### Results for single layers: ionisation energy, electron affinity and band gap

Here are the ionisation energy, electron affinity and band gap I got for 7 single layers. All values were calculated in VASP with revTPSS. I used structures that had been relaxed beforehand with PBE.

\begin{tabular}{lrrr}
\hline
crystal & ionisation energy (eV) & electron affinity (eV) & band gap (eV) \\
\hline
SnSe2 & 6.157 & 5.3 & 0.850 \\
Hf3TeSe2S3 & 5.503 & 4.9 & 0.589 \\
MgCdI4 & 6.495 & 4.0 & 2.513 \\
MgCd3I8 & 6.529 & 3.9 & 2.614 \\
Mg3CdI8 & 6.541 & 3.9 & 2.658 \\
CdI2 & 6.537 & 3.8 & 2.690 \\
MgI2 & 6.597 & 2.7 & 3.935 \\
\hline
\end{tabular}

Of all the crystals in the table, MgI2 came out with the highest ionisation energy, 6.597 eV, while Hf3TeSe2S3 came out with the lowest ionisation energy, 5.503 eV. There was a general tendency for a higher ionisation energy to go with a larger band gap.

This did not hold for Mg3CdI8 compared with CdI2. With a higher ionisation energy of 6.541 eV against 6.537 eV, Mg3CdI8 still had a smaller band gap, 2.658 eV against 2.690 eV. Taking only the 4 crystals that contain magnesium, I got a mean ionisation energy of 6.540 eV. The others gave a mean of 6.066 eV.